# A table of density of states near the Fermi level and surface energy for films that contain titanium

Let me start with what is in the table: 8 films that contain titanium and their density of states near the Fermi level and surface energy, each value from an unnamed-code calculation with PBE.

```
crystal,crystal structure,film,DOS within 0.2 eV of the Fermi level (states/eV per atom),surface energy (J/m²)
TiTaC2(11-20),R-3m,6.2 Å,0.59,3.529
Ti3WC4(11-20),R-3m,6.1 Å,0.41,3.232
HfTiN2(001),Pmmn,18.7 Å,0.47,2.669
Ti3NbAl2C2(11-20),P3m1,7.7 Å,0.70,2.486
TiSi(100),Pnma,13.1 Å,0.55,2.324
Ti3WCN(010),Imm2,6.4 Å,0.61,1.973
TiAl3(100),I4/mmm,7.8 Å,0.63,1.700
Ti2O3(0001),R-3c,7.0 Å,1.25,1.539
```

As a rough rule in this table, a higher surface energy goes along with a lower density of states near the Fermi level, with some exceptions. Take TiTaC2(11-20) and HfTiN2(001), though. The surface energy of TiTaC2(11-20) is higher, 3.529 J/m² to 2.669 J/m², but its density of states near the Fermi level, at 0.59 states/eV per atom, is higher than the 0.47 states/eV per atom of HfTiN2(001).